The density and mean nearest-neighbour distance of 16 crystals of space group P31m that contain nitrogen were obtained from PET-OMat-S calculations run in UPET 0.3.1, and the results are tabulated here. The column of mean atomic mass was derived from the formulas alone.

```
crystal       mean atomic mass (u)  density (g/cm³)  mean nearest-neighbour distance (Å)
AlIn2B3N6                       31             5.21                                1.692
ScAl2Ga3N6                      33             4.61                                1.942
Sc2Ga3InN6                      41             5.12                                2.010
Ga3B2SbAs3N3                    52             5.60                                1.918
Ta3Nb2VN6                       72            10.54                                2.055
Ta2Nb3WC3N3                     75            11.45                                2.196
GaIn5N6                         61             6.59                                2.093
Zn3Si2GeN6                      34             5.07                                1.813
ScAl2In3N6                      44             5.27                                2.000
In5BN6                          56             6.68                                1.926
Ga6PN5                          43             5.51                                2.007
Ga3InBi2N6                      69             7.45                                2.065
TaNb2Cr3N6                      51             6.98                                1.945
Al2In3BN6                       41             5.55                                1.832
Ga6As3P2N                       60             4.88                                2.245
Al5GaP2N4                       27             3.25                                1.985
```

Where the mean atomic mass was higher, the mean nearest-neighbour distance was usually larger too. One counterexample was In5BN6, whose mean atomic mass of 56 u was higher than that of Sc2Ga3InN6, at 41 u. Its mean nearest-neighbour distance, 1.926 Å, was nevertheless smaller than the 2.010 Å found for Sc2Ga3InN6. Another exception concerned Al2In3BN6 and Al5GaP2N4. Although Al2In3BN6 had the higher mean atomic mass, at 41 u against 27 u, its mean nearest-neighbour distance was smaller, at 1.832 Å against 1.985 Å for Al5GaP2N4. Whether every crystal listed can actually be made was not shown by these calculations. Some exist only on paper.